Calculations with r2SCAN+D3(BJ) in GPAW gave the densities of states near the Fermi level of 14 crystals that contain aluminium, which the table reports. The structures used here come from a prior relaxation with r2SCAN. The mean atomic mass follows from the chemical formula and is not a result of the calculations.

| crystal | mean atomic mass (u) | DOS within 0.2 eV of the Fermi level (states/eV per atom) |
|---|---|---|
| BaAl4 (I4/mmm) | 49 | 0.244 |
| AlB2 (P6/mmm) | 16 | 0.116 |
| AlAs (NiAs type) | 51 | 0.155 |
| AlAuSe2 (R3m) | 95 | 0.137 |
| AlAg (Cmmm) | 67 | 0.249 |
| AlInAs2 (P-3m1) | 73 | 0.323 |
| Al2Cu (I4/mmm) | 39 | 0.328 |
| GaAlAs2 (P-3m1) | 62 | 0.321 |
| Al2Cu (I4/mcm) | 39 | 0.316 |
| Al3AsP2 (P-3m1) | 36 | 0.251 |
| AlBAs2 (P-3m1) | 47 | 0.332 |
| LaAl4 (I4/mmm) | 49 | 0.481 |
| AlSb (Cmcm) | 74 | 0.379 |
| AlSb (I-4m2) | 74 | 0.360 |

The density of states near the Fermi level ranges from 0.116 states/eV per atom for AlB2 to 0.481 states/eV per atom for LaAl4. The mean atomic mass and the density of states near the Fermi level appear unrelated in these data.